# Crystals of space group P6_3/mmc compared by mean nearest-neighbour distance, formation energy and density

For 14 crystals of space group P6_3/mmc, the mean nearest-neighbour distance, formation energy and density below were computed with PBEsol using Quantum ESPRESSO 7.5. Mean atomic mass comes from the formula, not from the calculations.

| crystal | mean nearest-neighbour distance (Å) | formation energy (eV/atom) | mean atomic mass (u) | density (g/cm³) |
|---|---|---|---|---|
| Au2Ge | 2.7284 | 0.084 | 156 | 14.693 |
| CuAu2 | 2.6041 | 0.003 | 152 | 16.573 |
| Ir2Si | 2.5013 | -0.352 | 138 | 16.937 |
| LaCuPb | 2.8921 | -0.417 | 137 | 9.156 |
| La2Ge | 3.1513 | -0.582 | 117 | 7.176 |
| NiRu2 | 2.5509 | 0.096 | 87 | 11.548 |
| BaS | 3.0687 | -2.008 | 85 | 3.649 |
| Cu3Sn | 2.6020 | -0.023 | 77 | 9.281 |
| TlCuO2 | 1.9228 | -0.585 | 75 | 8.164 |
| BaRuO3 | 2.1562 | -1.894 | 57 | 7.177 |
| Zr2P2S | 2.6206 | -0.883 | 55 | 4.533 |
| LaAl3 | 2.8642 | -0.452 | 55 | 4.213 |
| Ti2GaB | 2.3399 | -0.446 | 44 | 5.085 |
| NiSi | 2.2302 | -0.023 | 43 | 4.814 |

Where the mean atomic mass is higher, the density tends to be higher too. The trend fails for BaS against Ti2GaB. With the higher mean atomic mass (85 u against 44 u), BaS has the lower density (3.649 g/cm³ against 5.085 g/cm³). BaS is less dense than Ti2GaB although its atoms are heavier, because they take up more room: 38.5 Å³ per atom against 14.4 Å³. La2Ge and Cu3Sn likewise run against the trend, since the mean atomic mass of La2Ge is higher, 117 u compared with 77 u, while its density is lower, 7.176 g/cm³ compared with 9.281 g/cm³. Although the atoms of La2Ge are heavier, its volume per atom of 27.0 Å³, against 13.8 Å³ for Cu3Sn, makes it the less dense of the two. At the extremes of density stand Ir2Si with 16.937 g/cm³ and BaS with 3.649 g/cm³. The mean atomic mass hardly separates Ir2Si (138 u) from LaCuPb (137 u), but the density does: 16.937 g/cm³ against 9.156 g/cm³.